## Results for films with (100) faces that contain germanium: work function and surface energy

Calculations with PBEsol in CP2K give the work function and surface energy listed below for 17 films with (100) faces that contain germanium.

| crystal | crystal structure | film | work function (eV) | surface energy (J/m²) |
|---|---|---|---|---|
| Hf3Ge2(100) | P4/mbm | 10.7 Å | 4.01 | 2.4 |
| SrPtGe3(100) | I4mm | 6.7 Å | 4.13 | 0.9 |
| YCo2Ge2(100) | I4/mmm | 7.8 Å | 4.15 | 2.0 |
| HfNiSiGe(100) | Pmn2_1 | 7.8 Å | 4.19 | 1.4 |
| CoGe(100) | C2/m | 5.7 Å | 4.30 | 2.0 |
| TiGeSb(100) | P4/nmm | 7.4 Å | 4.31 | 1.4 |
| Ti2Si3Ge(100) | C2 | 6.3 Å | 4.35 | 2.0 |
| CoRuSiGe(100) | P2_1 | 13.9 Å | 4.35 | 2.2 |
| HfNiGe2(100) | Pmn2_1 | 3.9 Å | 4.42 | 1.3 |
| PdPtGe2(100) | Pmn2_1 | 5.5 Å | 4.65 | 1.4 |
| MnAlGe(100) | P4/nmm | 7.7 Å | 4.66 | 1.6 |
| PtIrGe2(100) | Pmn2_1 | 3.7 Å | 4.67 | 1.3 |
| Ru2SiGe(100) | Pmn2_1 | 8.9 Å | 4.69 | 2.2 |
| Ti2CoAuGe2(100) | Pmn2_1 | 7.6 Å | 4.71 | 1.7 |
| NiPtSiGe(100) | Pmn2_1 | 7.0 Å | 4.71 | 1.7 |
| Pd2SiGe(100) | Pmn2_1 | 3.5 Å | 4.73 | 1.3 |
| IrGeP(100) | Pmn2_1 | 10.1 Å | 4.81 | 1.9 |

The work function is largest for IrGeP(100), at 4.81 eV, and smallest for Hf3Ge2(100), at 4.01 eV. There is no clear tendency linking the surface energy to the work function here.